## Point defects in crystals that contain nitrogen compared by outward shift of the neighbours, defect formation energy and maximum shift of a host atom

Below are the outward shift of the neighbours, defect formation energy and maximum shift of a host atom of 13 point defects in crystals that contain nitrogen. The values are results of SevenNet-l3i5+D3(BJ) calculations carried out with SevenNet 0.13.0.

| crystal | crystal structure | defect | mean outward shift of neighbours (Å) | defect formation energy (eV) | max. shift of a host atom (Å) |
|---|---|---|---|---|---|
| ScAl2N3 | Cm | N vacancy (site 1 of 6), cell of 35 atoms | -0.078 | 4.37 | 0.1 |
| SiGeN2O | Cm | Si vacancy, cell of 29 atoms | 0.109 | 12.75 | 0.3 |
| TaNb2N3 | R32 | Ta-on-Nb antisite, −1% biaxial strain in the (0001) plane, cell of 24 atoms | -0.018 | -0.22 | 0.0 |
| AlGaIn2N4 | P3m1 | Al-on-Ga antisite, cell of 32 atoms | -0.055 | -1.65 | 0.1 |
| Al2InN3 | Cm | Al vacancy (site 2 of 4), cell of 35 atoms | 0.214 | 9.65 | 0.3 |
| SiGe5N8 | Pm | N vacancy (site 6 of 8), cell of 27 atoms | 0.119 | 2.77 | 0.8 |
| GaAlN2 | P4/mmm | Ga vacancy, +0.8% biaxial strain in the (001) plane, cell of 31 atoms | 0.087 | 4.30 | 0.1 |
| YSc3InN5 | Imm2 | Sc vacancy (site 3 of 3), cell of 29 atoms | 0.209 | 7.47 | 0.2 |
| AlN | wurtzite | N vacancy, cell of 35 atoms | -0.085 | 3.41 | 0.1 |
| Si3Sn3N8 | C2 | N vacancy (site 3 of 4), cell of 27 atoms | 0.228 | 2.84 | 0.4 |
| Ge3N4 | P31c | Ge vacancy (site 2 of 2), cell of 27 atoms | 0.062 | 9.00 | 0.2 |
| YScInN3 | Pmmm | Sc vacancy, cell of 23 atoms | 0.212 | 7.67 | 0.2 |
| Sc2AlInN4 | R-3m | Sc-on-In antisite, cell of 32 atoms | -0.036 | -4.72 | 0.0 |

The outward shift of the neighbours ranges from -0.085 Å for the N vacancy in AlN to 0.228 Å for the N vacancy in Si3Sn3N8. Crystals with a larger outward shift of the neighbours mostly also have a larger maximum shift of a host atom. The Ta-on-Nb antisite in TaNb2N3 has a larger outward shift of the neighbours than the N vacancy in ScAl2N3 (-0.018 Å against -0.078 Å), but its maximum shift of a host atom is smaller (0.0 Å against 0.1 Å). The same kind of exception occurs for the Sc-on-In antisite in Sc2AlInN4 and the N vacancy in AlN. Although the Sc-on-In antisite in Sc2AlInN4 has the larger outward shift of the neighbours of the two (-0.036 Å against -0.085 Å), its maximum shift of a host atom is smaller: 0.0 Å against 0.1 Å. Averaged over the 6 crystals that contain aluminium, the outward shift of the neighbours is 0.008 Å, compared with 0.132 Å for the remaining crystals.

Here the defects carry no charge, and the energies are calculated for atoms exchanged with the pure elements.